### Crystals that contain sulfur compared by minimum direct gap, maximum zone-centre phonon frequency without LO shift, effective electron mass and mean nearest-neighbour distance

The table below lists the minimum direct gap, maximum zone-centre phonon frequency without LO shift, effective electron mass and mean nearest-neighbour distance of 12 crystals that contain sulfur, as calculated with PBEsol in VASP 6.6.1.

\begin{tabular}{lrrrr}
\hline
crystal & minimum direct gap (eV) & max. phonon at Γ, no LO shift (cm⁻¹) & electron mass (mₑ) & mean nearest-neighbour distance (Å) \\
\hline
Li5AgSO2 (P4/mmm) & 2.6 & 606.96 & 0.750 & 2.014 \\
Al2HgS4 (spinel) & 1.3 & 434.62 & 0.127 & 2.435 \\
Be4CdS5 (I-4m2) & 2.6 & 634.03 & 0.430 & 2.148 \\
MgZn4SeS4 (R3m) & 1.6 & 387.43 & 0.164 & 2.344 \\
NaCuS (P4/nmm) & 0.4 & 268.59 & 0.107 & 2.552 \\
In4TeSeS2 (Pm) & 1.1 & 288.50 & 0.256 & 2.600 \\
Zn2BeCd3S6 (P3m1) & 1.4 & 597.69 & 0.170 & 2.334 \\
CsCuS2 (Cmcm) & 1.1 & 401.02 & 0.948 & 2.503 \\
Cs2HgS (Heusler) & 1.9 & 97.47 & 0.293 & 3.584 \\
AlCuS2 (R-3m) & 2.0 & 482.09 & 0.376 & 2.191 \\
Y2Se2S (P-6m2) & 1.6 & 379.33 & 0.855 & 2.738 \\
Y2CdS4 (spinel) & 1.0 & 333.36 & 0.219 & 2.590 \\
\hline
\end{tabular}

Looking down the column for maximum zone-centre phonon frequency without LO shift, we find the highest value for Be4CdS5 (634.03 cm⁻¹) and the lowest for Cs2HgS (97.47 cm⁻¹). By and large, the maximum zone-centre phonon frequency without LO shift falls as the mean nearest-neighbour distance rises in this table, so that a larger mean nearest-neighbour distance usually means a lower maximum zone-centre phonon frequency without LO shift. The tendency has exceptions. One is Y2Se2S, which has a larger mean nearest-neighbour distance than NaCuS (2.738 Å against 2.552 Å) but a maximum zone-centre phonon frequency without LO shift of 379.33 cm⁻¹, higher than the 268.59 cm⁻¹ of NaCuS. Dividing the table into the 3 crystals that contain cadmium and those that do not gives mean maximum zone-centre phonon frequency without LO shift values of 521.69 cm⁻¹ and 371.78 cm⁻¹ respectively.